Calculation setup: revTPSS, code VASP 6.6.1. The table gives net spin moment per atom, Fermi velocity and degree of spin polarisation near the Fermi level for 7 crystals that contain manganese. The input structures are PBEsol-relaxed. Mean atomic mass is fixed by composition and is listed for reference, not as a result.

\begin{tabular}{lrrrrr}
\hline
crystal & structure & net moment per atom (μB) & mean atomic mass (u) & mean Fermi velocity (×10⁵ m/s) & degree of spin polarisation (\%) \\
\hline
MnBi & NiAs type & 1.7 & 131.96 & 5.793 & 4.4 \\
MnInNiIr & F-43m & 1.2 & 105.17 & 4.132 & 21.0 \\
MnFeNiPt & P4mm & 1.9 & 91.14 & 4.123 & 44.0 \\
MnCoNiGe & F-43m & 1.3 & 61.30 & 3.048 & 47.2 \\
Mn3Ga & I4/mmm & 0.4 & 58.63 & 3.105 & 51.5 \\
MnFe2Co & P4/mmm & 1.9 & 56.39 & 2.436 & 23.7 \\
MnFe & Cmme & 1.5 & 55.39 & 2.448 & 53.1 \\
\hline
\end{tabular}

- Of all entries, MnBi has the highest Fermi velocity, at 5.793 ×10⁵ m/s. MnFe2Co has the lowest, at 2.436 ×10⁵ m/s.
- There is a positive tendency between mean atomic mass and Fermi velocity. Where the mean atomic mass is higher, the Fermi velocity is mostly higher too.
- The tendency breaks for MnCoNiGe and Mn3Ga. Although the mean atomic mass of MnCoNiGe (61.30 u) is higher than that of Mn3Ga (58.63 u), the Fermi velocity of MnCoNiGe (3.048 ×10⁵ m/s) is lower than that of Mn3Ga (3.105 ×10⁵ m/s).
- 3 of the crystals contain iron. Their mean Fermi velocity is 3.002 ×10⁵ m/s, compared with 4.019 ×10⁵ m/s for the rest.